The values in the table are not measured but calculated: distance to the site's neighbours and maximum gap near the Fermi level for 17 point defects in crystals that contain bismuth, obtained with PBEsol in the unnamed code.

| crystal | crystal structure | defect | mean distance to neighbours (Å) | max. gap near the Fermi level (eV) |
|---|---|---|---|---|
| SrBiClO2 | Cmcm | 25% Se | 3.60 | 2.706 |
| InBiS3 | – | Sn-doped, sheet, cell of 35 atoms | 2.73 | 0.949 |
| BiSeO | I4/mmm | S-doped, cell of 30 atoms | 2.23 | 0.301 |
| Bi2O3 | P31c | 6.25% Cd | 2.29 | 1.615 |
| Bi2SeO2 | I4/mmm | 20% Te | 3.56 | 0.296 |
| Ca4Bi2O | I4/mmm | 10% Te | 3.33 | 0.849 |
| B3BiO6 | C2 | Sn-doped, cell of 40 atoms | 2.02 | 1.982 |
| La3Au3Bi4 | I-43d | Ni-doped, cell of 40 atoms | 2.89 | 0.339 |
| BiVO4 | I4_1/amd | Ti-doped, cell of 36 atoms | 1.81 | 2.209 |
| BiSb3Te6 | – | P-doped, sheet, cell of 30 atoms | 2.51 | 0.314 |
| Sr2ScBiO6 | R-3 | Ba-doped, cell of 40 atoms | 2.61 | 2.140 |
| InBiC3N6 | R3c | Si-doped, cell of 44 atoms | 1.89 | 1.182 |
| Ca2NbBiO6 | Amm2 | La-doped, cell of 40 atoms | 2.34 | 1.412 |
| BiFeO3 | R3c | Ga-doped, cell of 40 atoms | 2.01 | 0.821 |
| SrBi2O6 | P-31m | P-doped, cell of 27 atoms | 2.16 | 0.417 |
| Li3Bi | Fm-3m | Sb-doped, cell of 32 atoms | 2.84 | 0.380 |
| ScBiSb2Te6 | – | Ge-doped, sheet, cell of 20 atoms | 2.93 | 0.776 |

Knowing the distance to the site's neighbours of a crystal here tells us little about its maximum gap near the Fermi level. In this set, no crystal has a distance to the site's neighbours above that of SrBiClO2 with 25% Se (3.60 Å), and none has one below that of Ti-doped BiVO4 (1.81 Å).